Using UPET and the PET-OMat-S method, we computed the minimum optical phonon frequency and mean nearest-neighbour distance for 12 crystals that contain copper, and the table gathers them in one place.

| crystal | structure | min. optical phonon at Γ (cm⁻¹) | mean nearest-neighbour distance (Å) |
|---|---|---|---|
| CsLi2CuS2 | P-6m2 | −200.32 | 2.9007 |
| LiTlCuAu | F-43m | 73.40 | 2.7973 |
| In4Cu3 | I4/mmm | −25.22 | 2.7857 |
| Nb2CuIr | Pmm2 | 49.16 | 2.7600 |
| Cu3Au3Sn2 | P-6m2 | 13.83 | 2.7590 |
| Li2CuSn | Heusler | 71.81 | 2.7196 |
| CuAgPd2 | C2/m | 88.68 | 2.7046 |
| Cu4Ru | R-3m | 65.85 | 2.5617 |
| CoCu | P4/nmm | 131.37 | 2.4668 |
| Co2NiCu3 | P-3m1 | 97.35 | 2.4286 |
| KVCuN2 | P-4m2 | 79.91 | 2.1613 |
| CrCo2CuO4 | C2/m | 94.57 | 1.9099 |

There is a general tendency in the table for a larger mean nearest-neighbour distance to go along with a lower minimum optical phonon frequency. One exception is LiTlCuAu. Its mean nearest-neighbour distance of 2.7973 Å is larger than the 2.7590 Å of Cu3Au3Sn2, but its minimum optical phonon frequency, at 73.40 cm⁻¹, is higher than that of Cu3Au3Sn2, at 13.83 cm⁻¹. No crystal here exceeds CsLi2CuS2 in mean nearest-neighbour distance, which reaches 2.9007 Å, and none falls below CrCo2CuO4, at 1.9099 Å. The table gives the phonon frequencies of the structure. Where a frequency appears with a minus sign, it is in fact imaginary, and the structure in this form is unstable.